### Electron affinity and ionisation energy of films with (100) faces

I calculated electron affinity and ionisation energy for 11 films with (100) faces with HSE06, using the unnamed plane-wave code. The results are collected in the table below. The geometries had been relaxed with r2SCAN before I ran these calculations.

```
crystal           crystal structure    film  electron affinity (eV)  ionisation energy (eV)
Sr2As(100)                   I4/mmm   4.8 Å                   2.110                    2.18
Ba2Sr2P2O(100)               I4/mmm   9.6 Å                   1.346                    2.46
BaSrCa2Sb2O(100)               I4mm   9.6 Å                   2.062                    2.73
Sr2Ca2BiSbO(100)               I4mm   4.8 Å                   2.287                    3.24
HfGeSe(100)                  P4/nmm  11.1 Å                   4.282                    4.42
CdSn4Se5(100)                  I4/m  14.0 Å                   3.702                    4.44
RhP2(100)                    P2_1/c  10.6 Å                   5.251                    5.57
Li2MgZrO4(100)                I-4m2   6.3 Å                   1.518                    6.03
ZnHg2TeS2(100)                 Imm2   6.4 Å                   3.993                    6.07
Ag2S3(100)                     Fdd2   9.0 Å                   4.488                    6.14
KLaTiO4(100)                 P4/nmm   3.8 Å                   1.276                    6.20
```

In this table, knowing the ionisation energy of a crystal tells me little about its electron affinity. The largest value of electron affinity in this set, 5.251 eV, is that of RhP2(100). The smallest, 1.276 eV, is that of KLaTiO4(100).